In the following table I have gathered the density of states near the Fermi level and net spin moment per atom of 10 films with (0001) faces, which were obtained from LDA calculations carried out in FLEUR MaX-R8.1. All calculations were done on structures that had previously been relaxed with PBE.

<table>
<tr><th>crystal</th><th>crystal structure</th><th>film</th><th>DOS within 0.2 eV of the Fermi level (states/eV per atom)</th><th>net moment per atom (μB)</th></tr>
<tr><td>Ni(0001)</td><td>hcp</td><td>10.2 Å</td><td>2.10</td><td>0.615</td></tr>
<tr><td>Co2Ru(0001)</td><td>CdI2 type</td><td>6.2 Å</td><td>1.61</td><td>0.834</td></tr>
<tr><td>Mn3Sn(0001)</td><td>P6_3/mmc</td><td>6.5 Å</td><td>1.60</td><td>2.208</td></tr>
<tr><td>FeCo2(0001)</td><td>CdI2 type</td><td>18.5 Å</td><td>1.42</td><td>1.853</td></tr>
<tr><td>GaRu3(0001)</td><td>P6_3/mmc</td><td>4.4 Å</td><td>1.24</td><td>0.000</td></tr>
<tr><td>Co2Rh(0001)</td><td>–</td><td>12 Å, Rh at the surface</td><td>1.23</td><td>1.188</td></tr>
<tr><td>Co2Ir(0001)</td><td>–</td><td>12 Å, Ir at the surface</td><td>1.17</td><td>1.127</td></tr>
<tr><td>Co(0001)</td><td>–</td><td>12 Å, Co at the surface</td><td>0.93</td><td>1.621</td></tr>
<tr><td>Co2Cu(0001)</td><td>–</td><td>12 Å, Cu at the surface</td><td>0.82</td><td>1.049</td></tr>
<tr><td>Mg2MnAu(0001)</td><td>–</td><td>8 Å, Mn at the surface</td><td>0.53</td><td>1.048</td></tr>
</table>

The net spin moment per atom does not follow the density of states near the Fermi level in any obvious pattern across this set of crystals. GaRu3(0001) and Co2Rh(0001) have nearly the same density of states near the Fermi level (1.24 states/eV per atom and 1.23 states/eV per atom), but their net spin moment per atom differs clearly, being 0.000 μB for GaRu3(0001) and 1.188 μB for Co2Rh(0001).